**Substitution energy and distance to the site's neighbours of point defects in crystals that contain sulfur**

The table lists 14 point defects in crystals that contain sulfur with their substitution energy and distance to the site's neighbours. All values come from PBEsol calculations run in VASP.

| crystal | crystal structure | defect | substitution energy (eV) | mean distance to neighbours (Å) |
|---|---|---|---|---|
| Zn5HgSe3S3 | P3m1 | Mg-doped, cell of 36 atoms | -0.957 | 2.53 |
| HfSnS4 | Imma | Al-doped, cell of 24 atoms | -0.860 | 2.45 |
| IrS2 | Pa-3 | Ru-doped, cell of 24 atoms | -0.759 | 2.32 |
| Zn3Hg2Se3S2 | R3m | Ga-doped, cell of 30 atoms | -0.392 | 2.35 |
| Ag3AsS3 | R3c | Si-doped, cell of 28 atoms | 0.026 | 2.21 |
| CdZnS2 | P3m1 | Se-doped, cell of 36 atoms | 0.159 | 2.53 |
| Cs2S3 | Cmc2_1 | P-doped, cell of 30 atoms | 0.199 | 2.08 |
| Cu2GeSe2S | Cmc2_1 | P-doped, cell of 36 atoms | 0.343 | 2.26 |
| CuInS2 | I-42d | Ag-doped, cell of 32 atoms | 0.416 | 2.48 |
| Rh3Pb2S2 | R-3m | Cl-doped, cell of 28 atoms | 0.530 | 2.43 |
| MgCd3S4 | P2_1/m | Te-doped, cell of 32 atoms | 1.158 | 2.85 |
| Zn3Cd3TeS5 | P3m1 | Ga-doped, cell of 36 atoms | 1.175 | 2.43 |
| Mg6TeSe3S2 | P3m1 | Br-doped, cell of 48 atoms | 1.323 | 2.76 |
| Fe2S3O12 | R-3 | Co-doped, cell of 34 atoms | 1.545 | 1.98 |

- Co-doped Fe2S3O12 has the highest substitution energy here, 1.545 eV. Mg-doped Zn5HgSe3S3 has the lowest, -0.957 eV.
- Sorting by distance to the site's neighbours does not sort the substitution energy. The two look unrelated in this set of crystals.
- Take Al-doped HfSnS4 and Cl-doped Rh3Pb2S2. The distance to the site's neighbours barely differs, 2.45 Å versus 2.43 Å. The substitution energy does differ, -0.860 eV versus 0.530 eV.

All defects are taken as neutral. The energies refer to atoms exchanged with the pure elements.